Crystals that contain iron, density of states near the Fermi level and maximum atomic spin moment

The table lists density of states near the Fermi level and maximum atomic spin moment for 13 crystals that contain iron, calculated with MS2 in VASP 6.6.1. Geometry relaxation was done separately, with PBEsol.

| crystal | structure | DOS within 0.2 eV of the Fermi level (states/eV per atom) | max. spin moment of an atom (μB) |
|---|---|---|---|
| FeRu | CsCl type | 0.983 | 2.26 |
| Fe3CoPd2 | P3m1 | 0.888 | 2.90 |
| FeNi | R-3m | 0.849 | 2.64 |
| MnFeCo6 | P4/mmm | 0.771 | 2.94 |
| MnFe3 | P2/m | 0.684 | 2.16 |
| MnFePd6 | P4/mmm | 0.646 | 4.03 |
| LaFe2Pb2 | I4/mmm | 0.615 | 2.78 |
| FeB | Pnma | 0.551 | 1.23 |
| Fe5Co4Pt | P4/mmm | 0.548 | 3.00 |
| Fe5Co4Pd | P4/mmm | 0.514 | 3.03 |
| Fe2Co2Ni3Pd | Pmm2 | 0.460 | 3.08 |
| MnFeNi6 | P4/mmm | 0.411 | 3.53 |
| KLaHfFeO6 | F-43m | 0.347 | 1.57 |

Maximum atomic spin moment: maximum 4.03 μB (MnFePd6), minimum 1.23 μB (FeB). No clear connection between maximum atomic spin moment and density of states near the Fermi level is apparent here. Mean maximum atomic spin moment: 3.26 μB for the 4 crystals that contain palladium, 2.46 μB for the rest.